# Computed bulk modulus and elastic constant C33 of crystals of space group P6_3/mmc

Calculations with PBEsol in GPAW supply the bulk modulus and elastic constant C33 of 17 crystals of space group P6_3/mmc, and the table collects the results.

```json
[
  {"crystal": "Na3Bi", "bulk modulus (GPa)": 18.40, "C33 (GPa)": 43.36},
  {"crystal": "Na3Sb", "bulk modulus (GPa)": 20.67, "C33 (GPa)": 49.16},
  {"crystal": "KHgSb", "bulk modulus (GPa)": 24.17, "C33 (GPa)": 20.23},
  {"crystal": "RbLiS", "bulk modulus (GPa)": 27.81, "C33 (GPa)": 44.02},
  {"crystal": "MgCl2", "bulk modulus (GPa)": 37.64, "C33 (GPa)": 145.15},
  {"crystal": "Y", "bulk modulus (GPa)": 42.19, "C33 (GPa)": 88.80},
  {"crystal": "ScInSe3", "bulk modulus (GPa)": 60.71, "C33 (GPa)": 117.74},
  {"crystal": "SiGe", "bulk modulus (GPa)": 81.86, "C33 (GPa)": 177.35},
  {"crystal": "Si", "bulk modulus (GPa)": 93.70, "C33 (GPa)": 210.11},
  {"crystal": "TiBeSi", "bulk modulus (GPa)": 143.50, "C33 (GPa)": 183.68},
  {"crystal": "Ta2Al3Ni", "bulk modulus (GPa)": 180.22, "C33 (GPa)": 364.16},
  {"crystal": "Ta2Al3Rh", "bulk modulus (GPa)": 187.12, "C33 (GPa)": 334.59},
  {"crystal": "Ta2Al3Pt", "bulk modulus (GPa)": 189.73, "C33 (GPa)": 370.07},
  {"crystal": "Ta2Al3Ir", "bulk modulus (GPa)": 198.90, "C33 (GPa)": 360.70},
  {"crystal": "Pd", "bulk modulus (GPa)": 208.62, "C33 (GPa)": 311.69},
  {"crystal": "MoN2", "bulk modulus (GPa)": 352.73, "C33 (GPa)": 995.72},
  {"crystal": "WN2", "bulk modulus (GPa)": 382.07, "C33 (GPa)": 1020.86}
]
```

A general trend links the two properties, in that a higher elastic constant C33 usually comes with a higher bulk modulus. Ta2Al3Ni and Pd run against this tendency. Ta2Al3Ni has the higher elastic constant C33 (364.16 GPa against 311.69 GPa), while its bulk modulus of 180.22 GPa is lower than the 208.62 GPa of Pd. Of all the crystals in the table, WN2 has the highest bulk modulus, at 382.07 GPa, whereas Na3Bi has the lowest bulk modulus, at 18.40 GPa.